For 12 point defects in crystals that contain magnesium, the maximum atomic spin moment and gap between filled and empty levels were calculated with HSE06@PBE, using GPAW, and are given in the following table. The crystal structures had previously been relaxed with r2SCAN.

| crystal | crystal structure | defect | max. spin moment of an atom (μB) | gap between filled and empty levels (eV) |
|---|---|---|---|---|
| MgAl2H8 | – | Al vacancy, sheet, cell of 43 atoms | 0.26 | 2.841 |
| Mg3ZnO4 | C2/m | Au-doped, cell of 32 atoms | 0.49 | 1.957 |
| RbMgBO3 | P6_3/mmc | Ge-doped, cell of 36 atoms | 0.19 | 2.089 |
| Mg4Te3Se | P-4m2 | P-doped, cell of 32 atoms | 0.20 | 1.010 |
| K2BaMgP2O8 | P-3m1 | Sn-doped, cell of 42 atoms | 0.34 | 2.116 |
| MgCdS2O8 | Amm2 | 6.25% N | 0.27 | 2.973 |
| CsMgCl3 | P6_3/mmc | S-doped, cell of 30 atoms | 0.43 | 2.147 |
| Mg2TeSe | Pmn2_1 | Sb-doped, cell of 32 atoms | 0.22 | 0.782 |
| MgF2 | P3_121 | 16.7% O | 0.52 | 3.801 |
| MgZn2CdO4 | Pm | 6.25% N | 0.23 | 1.800 |
| Na2MgSe2 | Ibam | P-doped, cell of 30 atoms | 0.25 | 1.164 |
| Mg3CdF8 | C2/m | 6.25% O | 0.52 | 3.757 |

Crystals with a larger gap between filled and empty levels tend to have a larger maximum atomic spin moment as well. An exception is the Al vacancy in MgAl2H8 compared with Au-doped Mg3ZnO4. Although the Al vacancy in MgAl2H8 has the larger gap between filled and empty levels, 2.841 eV against 1.957 eV, its maximum atomic spin moment of 0.26 μB is smaller than the 0.49 μB of Au-doped Mg3ZnO4. Likewise, Ge-doped RbMgBO3 has a larger gap between filled and empty levels than P-doped Na2MgSe2, at 2.089 eV compared with 1.164 eV, but the maximum atomic spin moment of Ge-doped RbMgBO3 (0.19 μB) is smaller than that of P-doped Na2MgSe2 (0.25 μB).